The table below lists the elastic constant C44, formation energy and elastic constant C33 of 12 crystals of space group P-3m1, all calculated with MACE-MPA-0+D3(BJ) in MACE 0.3.16.

```json
[
  {"crystal": "YSc2N3", "C44 (GPa)": 156, "formation energy (eV/atom)": -1.995, "C33 (GPa)": 403},
  {"crystal": "ScGaCu2O4", "C44 (GPa)": 20, "formation energy (eV/atom)": -1.975, "C33 (GPa)": 368},
  {"crystal": "Mg3ZnSi2O8", "C44 (GPa)": 67, "formation energy (eV/atom)": -2.754, "C33 (GPa)": 341},
  {"crystal": "Ce2TiO6", "C44 (GPa)": 113, "formation energy (eV/atom)": -3.392, "C33 (GPa)": 252},
  {"crystal": "LaIn2SbO6", "C44 (GPa)": 56, "formation energy (eV/atom)": -2.103, "C33 (GPa)": 169},
  {"crystal": "Al2CdSiO6", "C44 (GPa)": 41, "formation energy (eV/atom)": -2.408, "C33 (GPa)": 118},
  {"crystal": "Sc2GaInSe6", "C44 (GPa)": 15, "formation energy (eV/atom)": -0.912, "C33 (GPa)": 108},
  {"crystal": "Mg2In2Te2S3", "C44 (GPa)": 11, "formation energy (eV/atom)": -0.848, "C33 (GPa)": 68},
  {"crystal": "Mg2Al2Te2S3", "C44 (GPa)": 11, "formation energy (eV/atom)": -1.049, "C33 (GPa)": 64},
  {"crystal": "Mg2Ga2Te2S3", "C44 (GPa)": 9, "formation energy (eV/atom)": -0.948, "C33 (GPa)": 56},
  {"crystal": "Hf2Se3S", "C44 (GPa)": 15, "formation energy (eV/atom)": -1.458, "C33 (GPa)": 50},
  {"crystal": "GeSn4Se10", "C44 (GPa)": 7, "formation energy (eV/atom)": -0.362, "C33 (GPa)": 22}
]
```

On the whole, the formation energy goes down as the elastic constant C44 goes up. Expect some exceptions. Take YSc2N3 (elastic constant C44 156 GPa, formation energy -1.995 eV/atom) and Mg3ZnSi2O8 (elastic constant C44 67 GPa, formation energy -2.754 eV/atom). The first has the higher elastic constant C44, but its formation energy is higher, which goes against the trend. We see the same kind of break with Sc2GaInSe6 and Mg2Al2Te2S3 too. For elastic constant C44, Sc2GaInSe6 has 15 GPa and Mg2Al2Te2S3 has 11 GPa, so the elastic constant C44 of Sc2GaInSe6 is higher. For formation energy, however, Sc2GaInSe6 has -0.912 eV/atom and Mg2Al2Te2S3 has -1.049 eV/atom, which means the formation energy of Sc2GaInSe6 is higher. The elastic constant C44 ranges from 7 GPa for GeSn4Se10 up to 156 GPa for YSc2N3. For Mg2Al2Te2S3 11 GPa, Mg2Ga2Te2S3 9 GPa, Mg2In2Te2S3 11 GPa, where one element steps down its group, the elastic constant C44 follows no single direction. If we take only the 4 crystals that contain sulfur, the elastic constant C44 averages 12 GPa. Over the remaining crystals it averages 59 GPa.